## Band gap and electron affinity of films with (101) faces

For 6 films with (101) faces I calculated the band gap and electron affinity with PBE0@PBE, running the calculations in GPAW. The table lists the results. The geometries were relaxed with PBEsol in a separate step before I ran these calculations.

```json
[
  {"crystal": "Bi2SeO2(101)", "crystal structure": "I4/mmm", "film": "11.1 Å", "band gap (eV)": 2.77, "electron affinity (eV)": 2.7},
  {"crystal": "SrCaF4(101)", "crystal structure": "P4/mmm", "film": "12.9 Å", "band gap (eV)": 9.23, "electron affinity (eV)": 0.7},
  {"crystal": "Ca4SiGe(101)", "crystal structure": "P4/mmm", "film": "8.2 Å", "band gap (eV)": 1.92, "electron affinity (eV)": 1.5},
  {"crystal": "HfO2(101)", "crystal structure": "P4_2/nmc", "film": "8.8 Å", "band gap (eV)": 6.88, "electron affinity (eV)": 1.5},
  {"crystal": "Zr4HfO10(101)", "crystal structure": "I4/m", "film": "8.5 Å", "band gap (eV)": 6.52, "electron affinity (eV)": 1.4},
  {"crystal": "NaInTe2(101)", "crystal structure": "I4/mcm", "film": "10.8 Å", "band gap (eV)": 2.24, "electron affinity (eV)": 3.5}
]
```

Most crystals with a larger band gap come out with a smaller electron affinity. Against this tendency, the electron affinity of Bi2SeO2(101) (2.7 eV) is larger than that of Ca4SiGe(101) (1.5 eV), although Bi2SeO2(101) has a larger band gap (2.77 eV against 1.92 eV).